**Mean nearest-neighbour distance, interlayer binding energy and layer spacing of sheets that contain tellurium**

For 11 sheets that contain tellurium, the mean nearest-neighbour distance, interlayer binding energy and layer spacing were calculated with PET-MAD-S 1.6+D3(BJ). The program used was UPET 0.3.1. The table below shows the results.

| crystal | form | mean nearest-neighbour distance (Å) | binding energy of the two layers (J/m²) | layer spacing (Å) |
|---|---|---|---|---|
| WTeSe | parallel, Te over a hollow | 2.60 | 0.421 | 6.862 |
| ScSbTe3 | turned 180°, Te over a deeper Te | 2.93 | 0.388 | 10.358 |
| SbAsTeSe2 | turned 180°, Se over Te | 2.77 | 0.359 | 9.647 |
| BiSbTe2Se | parallel, Te over Se | 3.01 | 0.343 | 10.195 |
| BiSbTeSe2 | turned 180°, Se over Sb | 2.89 | 0.336 | 9.939 |
| Ga2TeSe | parallel, Se over a hollow | 2.50 | 0.284 | 8.245 |
| ScSbTeSe2 | turned 180°, Te over Se | 2.81 | 0.241 | 10.462 |
| As2Te2S | parallel, Te over Te | 2.76 | 0.220 | 10.493 |
| Sc2Te2Se | parallel, Te over Se | 2.78 | 0.220 | 10.562 |
| Bi2Te2S | parallel, Te over Te | 3.01 | 0.185 | 11.086 |
| BiSbTe3 | parallel, Te over Te | 3.05 | 0.181 | 11.569 |

Among these crystals, the interlayer binding energy ranges from 0.181 J/m² for BiSbTe3 to 0.421 J/m² for WTeSe. As a rule of thumb for this table, the higher the interlayer binding energy, the smaller the layer spacing. Not every pair of crystals follows it. ScSbTe3 and Ga2TeSe do not follow this tendency. ScSbTe3 has the higher interlayer binding energy (0.388 J/m² against 0.284 J/m²), but its layer spacing is larger (10.358 Å against 8.245 Å).